For 12 crystals of space group P312 that contain tungsten, the lattice parameter c, volume per atom and density were calculated with PBE in VASP and are given in the table. Whether each of these crystals can be made is not shown by such calculations. Some of them exist only on paper.

```
crystal     c (Å)  volume per atom (Å³)  density (g/cm³)
CrAl10W    8.8215                  15.1            4.629
Al7Ir3WMo  8.4418                  15.0            9.665
Al7Pt3WMo  8.5516                  15.3            9.535
TaAl10W    8.9776                  15.9            5.532
NbAl10W    8.9830                  15.9            4.759
Al10WMo    8.8849                  15.5            4.916
Al7Rh3WMo  8.4419                  14.9            7.206
TiAl10W    9.0026                  15.9            4.374
NbAl7Rh3W  8.6041                  15.3            7.024
TaAl7Rh3W  8.6346                  15.3            7.819
Al7Ni3WMo  8.5222                  14.1            6.320
TiAl7Rh3W  8.6366                  15.1            6.664
```

- The largest lattice parameter c in the table belongs to TiAl10W (9.0026 Å), the smallest to Al7Ir3WMo (8.4418 Å).
- On the whole, sorting by lattice parameter c also sorts by volume per atom, with some departures.
- CrAl10W and Al7Pt3WMo do not fit. The lattice parameter c is larger for CrAl10W (8.8215 Å against 8.5516 Å), while the volume per atom of CrAl10W is smaller (15.1 Å³ against 15.3 Å³).
- The 5 crystals that contain molybdenum have a mean lattice parameter c of 8.5685 Å, the others one of 8.8086 Å.